Calculated effective electron mass and minimum direct gap for crystals that contain barium

For this comparison I took 9 crystals that contain barium and calculated their effective electron mass and minimum direct gap with PBE, using FLEUR MaX-R8.1. Before these calculations, I had relaxed the crystal structures with r2SCAN. No calculation lies behind the mean atomic mass. The formula fixes it.

| crystal | structure | mean atomic mass (u) | electron mass (mₑ) | minimum direct gap (eV) |
|---|---|---|---|---|
| BaCu2S2 | I4/mmm | 65.7 | 0.242 | 0.52 |
| BaAg2S2 | I4/mmm | 83.4 | 0.181 | 1.03 |
| Ba2TiPbO6 | Fm-3m | 62.6 | 0.374 | 1.59 |
| BaSrTi2O6 | P4/mmm | 41.7 | 0.581 | 1.91 |
| Ba2ZrTiO6 | Fm-3m | 51.0 | 0.627 | 2.39 |
| Ba2HfTiO6 | Fm-3m | 59.7 | 0.661 | 2.48 |
| Ba2TiSnO6 | Fm-3m | 53.7 | 0.472 | 2.98 |
| BaZrO3 | cubic perovskite | 55.3 | 0.504 | 3.42 |
| BaClF | P4/nmm | 63.9 | 0.571 | 5.43 |

If I sort the table by effective electron mass, Ba2HfTiO6 comes out on top at 0.661 mₑ and BaAg2S2 at the bottom at 0.181 mₑ. I see a general tendency for the effective electron mass to be smaller when the mean atomic mass is higher. It is a tendency, not a law. The tendency does not hold for Ba2HfTiO6 compared with BaSrTi2O6. Although the mean atomic mass of Ba2HfTiO6 is higher (59.7 u against 41.7 u), its effective electron mass, 0.661 mₑ, is larger than the 0.581 mₑ of BaSrTi2O6. I found another exception in BaClF and Ba2TiSnO6. Although BaClF has the higher mean atomic mass of the two, 63.9 u versus 53.7 u, its effective electron mass is larger: 0.571 mₑ against 0.472 mₑ for Ba2TiSnO6. Averaging the effective electron mass gives 0.536 mₑ for the 6 crystals that contain oxygen and 0.331 mₑ for all the others.